The table lists reflectance at 589 nm and extinction coefficient at 193 nm for 9 crystals that contain selenium, calculated with r2SCAN (shifted to the PBE0 gap) in VASP 6.6.1. The mean atomic mass is not a calculated result. It follows from the formula.

| crystal | structure | mean atomic mass (u) | reflectance at 589 nm (%) | extinction coefficient at 193 nm |
|---|---|---|---|---|
| MgAg2SnSe4 | I-4 | 84 | 22.0 | 1.3 |
| Mg2Ag4GeSnSe8 | C2 | 81 | 21.2 | 1.4 |
| MgAg2GeSe4 | I-4 | 79 | 20.5 | 1.4 |
| CdCu2SiSe4 | I-42m | 73 | 23.5 | 1.4 |
| CdCu2GeSe4 | I-42m | 79 | 28.8 | 1.5 |
| GaCuSe2 | I-42d | 73 | 26.4 | 1.6 |
| MgSn2SeS2 | I4/mmm | 67 | 37.5 | 1.9 |
| MgPb2SeS2 | I4/mmm | 97 | 28.1 | 2.0 |
| PbSe2 | Pbcn | 122 | 32.4 | 2.7 |

Of all crystals here, MgSn2SeS2 has the highest reflectance at 589 nm and MgAg2GeSe4 the lowest. Crystals with a higher reflectance at 589 nm mostly have a higher extinction coefficient at 193 nm as well. An exception: MgAg2SnSe4 has a higher reflectance at 589 nm than MgAg2GeSe4 (22.0 % against 20.5 %), while its extinction coefficient at 193 nm is lower (1.3 against 1.4).